### Table of distance to the site's neighbours and change in volume per atom for point defects in crystals that contain zinc

Here we collect 9 point defects in crystals that contain zinc and list their distance to the site's neighbours and change in volume per atom. All values were calculated with LDA, using GPAW 26.7.0.

| crystal | crystal structure | defect | mean distance to neighbours (Å) | change in volume (%) |
|---|---|---|---|---|
| ZnHg3Te4 | P-4m2 | 8.33% Cu | 2.5106 | -2.541 |
| ZnIn2S4 | spinel | 25% Mg | 2.5246 | -2.409 |
| Zn2SeS | P3m1 | 25% P | 2.3290 | 0.024 |
| ZnO | wurtzite | 25% Al | 1.8189 | 5.025 |
| Zn3CdHg2Te6 | P3m1 | Ga-doped, cell of 36 atoms | 2.7266 | 1.091 |
| ZnCdPF | P-6m2 | Se-doped, cell of 32 atoms | 2.5196 | 1.493 |
| MgZn3Cd2O6 | P3m1 | In-doped, cell of 36 atoms | 2.0547 | 0.339 |
| Zn3CdTe2S2 | Cmm2 | 16.7% Ga, −2% biaxial strain in the (010) plane | 2.5360 | 0.620 |
| ZnGeAs2 | I-42d | 25% Cu | 2.3166 | -1.464 |

If we sort the table by change in volume per atom, ZnO with 25% Al comes out on top with 5.025 % and ZnHg3Te4 with 8.33% Cu at the bottom with -2.541 %. Sorting the table by change in volume per atom does not put the distance to the site's neighbours in any recognisable order.